### Calculated values of maximum atomic spin moment, density of states near the Fermi level and mean nearest-neighbour distance for crystals of three elements

The following table gives the maximum atomic spin moment, density of states near the Fermi level and mean nearest-neighbour distance for 6 crystals of three elements. These values come from PBEsol calculations carried out in VASP 6.6.1.

```
crystal            max. spin moment of an atom (μB)  DOS within 0.2 eV of the Fermi level (states/eV per atom)  mean nearest-neighbour distance (Å)
YScFe4 (F-43m)                                1.600                                                        0.8                                 2.61
MnHg2Pb2 (Fmmm)                               2.984                                                        0.6                                 2.74
MnInPd2 (Heusler)                             3.867                                                        0.5                                 2.73
YCoNi4 (Cmmm)                                 1.373                                                        1.2                                 2.45
VFe2Si (Heusler)                              0.443                                                        0.9                                 2.41
CoCu6Pt (P-6m2)                               1.447                                                        0.8                                 2.53
```

Crystals with a larger mean nearest-neighbour distance tend to have a larger maximum atomic spin moment as well. Compared with MnInPd2, MnHg2Pb2 has a larger mean nearest-neighbour distance (2.74 Å against 2.73 Å) but a smaller maximum atomic spin moment (2.984 μB against 3.867 μB), contrary to the trend. The mean nearest-neighbour distance spans from 2.41 Å for VFe2Si to 2.74 Å for MnHg2Pb2.